**Calculated work function and density of states near the Fermi level of films that contain carbon**

For 12 films that contain carbon, the work function and density of states near the Fermi level were calculated with r2SCAN using VASP. The results are given in the table below. The geometries used here were taken from earlier relaxations with PBE.

\begin{tabular}{lrrrr}
\hline
crystal & crystal structure & film & work function (eV) & DOS within 0.2 eV of the Fermi level (states/eV per atom) \\
\hline
HfTiSiC(010) & Pmc2\_1 & 4.8 Å & 4.242 & 0.82 \\
Ti2CN(10-10) & P-3m1 & 5.2 Å & 2.890 & 0.76 \\
TiTa2C3(001) & Immm & 4.7 Å & 4.135 & 0.66 \\
TiNbAlC(11-20) & P-6m2 & 6.2 Å & 3.367 & 0.61 \\
Ta2VC3(001) & Immm & 14.0 Å & 3.882 & 0.53 \\
Hf2TiCN2(010) & Imm2 & 4.5 Å & 2.428 & 0.45 \\
ZrTiC2(11-20) & R-3m & 4.8 Å & 3.695 & 0.44 \\
VWCN(11-20) & R3m & 6.1 Å & 4.321 & 0.43 \\
TiWC2(10-10) & R-3m & 5.3 Å & 4.453 & 0.41 \\
HfTa2C3(001) & – & 10 Å, Ta at the surface & 4.303 & 0.34 \\
Hf5CN4(110) & I4/m & 5.1 Å & 2.614 & 0.28 \\
ZrTa2C3(010) & Immm & 6.8 Å & 3.301 & 0.19 \\
\hline
\end{tabular}

Within this table, the density of states near the Fermi level could not be predicted from the work function. For the 4 crystals that contain nitrogen, the work function averaged 3.063 eV. The other crystals averaged 3.922 eV.